Results for crystals that contain oxygen: volume per atom and maximum atomic spin moment

This table holds the volume per atom and maximum atomic spin moment of 9 crystals that contain oxygen. All values were computed in VASP 6.6.1 at the PBEsol level.

```
crystal     structure  volume per atom (Å³)  max. spin moment of an atom (μB)
V2AlO4           Imma                  10.1                               2.3
CrCoO4           Pnma                  10.3                               0.6
FeWO4            P2/c                  10.8                               3.5
Cr2SnPbO8        Immm                  11.2                               2.0
Li2Ta3MnO8        R3m                  11.3                               4.1
MgMnO2           P3m1                  12.6                               4.4
BaMn4O8          R-3m                  13.2                               2.4
LaNdCuO4         I4mm                  13.3                               2.6
VCdO3            Cmmm                  16.0                               1.0
```

- The maximum atomic spin moment ranges from 0.6 μB for CrCoO4 up to 4.4 μB for MgMnO2.
- There is no clear connection here between the volume per atom and the maximum atomic spin moment.
- Taking only the 3 crystals that contain manganese, the mean maximum atomic spin moment comes to 3.6 μB, against 2.0 μB for the remaining ones.
- For Cr2SnPbO8 the volume per atom is 11.2 Å³ and the maximum atomic spin moment 2.0 μB. For Li2Ta3MnO8 the volume per atom is about the same, 11.3 Å³, but the maximum atomic spin moment is 4.1 μB.